The table lists the bulk modulus and shear modulus of 8 crystals that contain hydrogen. All values were calculated with PBE+D3(BJ) in the unnamed plane-wave code.

| crystal | structure | bulk modulus (GPa) | shear modulus (GPa) |
|---|---|---|---|
| ZnH2O2 | P-3m1 | 58 | 32.6 |
| MgZnH4O4 | C2/m | 57 | 37.5 |
| MgH2O2 | P-3m1 | 56 | 42.1 |
| LiHO | R3m | 52 | 27.4 |
| Sc2H3Br3 | R32 | 52 | 37.5 |
| MgCdH4O4 | C2/m | 51 | 30.9 |
| Li3AgAuH5 | Imm2 | 42 | 17.2 |
| LiHO | P4/nmm | 26 | 12.6 |

Of all entries, MgH2O2 has the highest shear modulus (42.1 GPa). LiHO (P4/nmm) has the lowest (12.6 GPa). In general, a higher bulk modulus goes with a higher shear modulus, with some exceptions. ZnH2O2 and MgH2O2 go against this tendency. The bulk modulus of ZnH2O2 is higher (58 GPa against 56 GPa), yet its shear modulus is lower (32.6 GPa against 42.1 GPa).